# Computed defect formation energy and maximum gap near the Fermi level of selected point defects in crystals that contain antimony

The table below lists the defect formation energy and maximum gap near the Fermi level of 9 point defects in crystals that contain antimony, all calculated with PBE in VASP.

| crystal | crystal structure | defect | defect formation energy (eV) | max. gap near the Fermi level (eV) |
|---|---|---|---|---|
| Sb2Te2Se | Pm | Se interstitial, cell of 31 atoms | 0.817 | 0.2 |
| BiSb3Te3Se3 | P1 | Te vacancy (next to 1 Bi and 2 Sb), cell of 29 atoms | 1.177 | 0.2 |
| Bi2Sb2Te3S3 | – | Te vacancy (site 1 of 3), sheet, cell of 19 atoms | 1.410 | 0.3 |
| AlInSbP | Pmm2 | Sb-on-Al antisite, cell of 32 atoms | 1.578 | 0.3 |
| Ba2AlSbO6 | P4/mmm | O vacancy (next to 1 Al and 1 Sb), cell of 29 atoms | 2.542 | 1.2 |
| NaSb3F10 | P6_3 | Cu interstitial, cell of 29 atoms | 2.672 | 1.2 |
| Al5Sb2As2P | Cm | Al vacancy (next to 1 As, 1 P and 2 Sb), cell of 29 atoms | 2.830 | 0.5 |
| YPdSb | half-Heusler | Y vacancy, cell of 23 atoms | 4.139 | 0.3 |
| PbSb2O6 | P-31m | Sb vacancy, cell of 26 atoms | 11.718 | 1.4 |

On the whole, crystals with a larger maximum gap near the Fermi level also have a higher defect formation energy, although the pattern is not perfect. One exception concerns the O vacancy in Ba2AlSbO6 and the Y vacancy in YPdSb. The maximum gap near the Fermi level is larger for the O vacancy in Ba2AlSbO6 (1.2 eV) than for the Y vacancy in YPdSb (0.3 eV), while the defect formation energy of the O vacancy in Ba2AlSbO6, at 2.542 eV, is lower than that of the Y vacancy in YPdSb, at 4.139 eV. The defect formation energy is highest for the Sb vacancy in PbSb2O6, at 11.718 eV, and lowest for the Se interstitial in Sb2Te2Se, at 0.817 eV. Averaged over the 3 crystals that contain tellurium, the defect formation energy is 1.135 eV, compared with 4.247 eV for the rest. The defects are neutral, and their energies are given for atoms exchanged with the pure elements.